Crystals of space group P31m compared by band gaps

For this exercise we calculated the band gaps of 9 crystals of space group P31m with LAK, using VASP 6.6.1, and collected the results in the table. The crystal structures had been relaxed with r2SCAN before these calculations. The mean atomic mass in the table is not a result of the calculations. It follows from the formula alone.

```
crystal       mean atomic mass (u)  band gap (eV)
TaNbN                         96.0            0.0
PtBi2                        204.3            0.0
Ga3B2SbAs3N3                  51.6            0.0
Ca6Bi3Br2Cl                   88.6            1.2
Ca6P3Br2Cl                    44.1            2.5
Ca6Sb3Br2Cl                   66.8            1.8
Si6GeC5                       25.1            2.2
TaNbC                         95.3            0.0
Ca6As3Br2Cl                   55.0            2.3
```

In most cases, the crystal with the larger band gap has the lower mean atomic mass. The tendency does not hold for Ca6Bi3Br2Cl and Ga3B2SbAs3N3. The band gap of Ca6Bi3Br2Cl is larger, 1.2 eV against 0.0 eV, but its mean atomic mass, 88.6 u, is higher than that of Ga3B2SbAs3N3, 51.6 u.

A clean trend appears in Ca6P3Br2Cl 2.5 eV, Ca6As3Br2Cl 2.3 eV, Ca6Sb3Br2Cl 1.8 eV, Ca6Bi3Br2Cl 1.2 eV: with each step down the group, the band gap falls. Among the crystals that contain calcium, 4 in number, the band gap averages 1.9 eV. The other crystals average 0.4 eV. Not all of these crystals need be possible to make. The calculations do not settle that question, and some entries exist only on paper.